Here we collect 15 crystals that contain zinc. For each, the band gap and volume per atom were calculated with PBEsol, using VASP 6.6.1.

```
crystal       structure  band gap (eV)  volume per atom (Å³)
ZnPbTe2          I4/mcm           0.00                 27.19
Mg2Zn5O7            R3m           0.93                 11.86
ZnCd               C2/m           0.00                 18.02
ZnCdWO4          Pmc2_1           0.00                 11.60
Zn4CuO5            Imm2           0.00                 11.74
ZnCu2PbTe4        I-42m           0.00                 28.75
Ti2Zn3Rh3          Fmmm           0.00                 13.82
ZnAl2Ga2CdO8       Imm2           2.51                 10.51
ZnPbSe2           P-4m2           0.36                 29.55
ZnCd3Te2Se2        Amm2           0.39                 29.57
MgZn2Te2Se         Imm2           1.16                 27.53
MnZnO2               Cm           0.00                 12.10
MgZn5Te3Se3        P3m1           0.59                 25.91
ZnBe3O4            Amm2           3.53                  8.41
Zn2Al3              P-1           0.00                 15.56
```

We find no clear connection between the volume per atom and the band gap in these crystals. The volume per atom ranges from 8.41 Å³ for ZnBe3O4 up to 29.57 Å³ for ZnCd3Te2Se2. Averaged over the 5 crystals that contain tellurium, the volume per atom is 27.79 Å³, compared with 14.32 Å³ for the remaining crystals.

These calculations are silent on whether the crystals can be made in practice. Several of them may exist only on paper.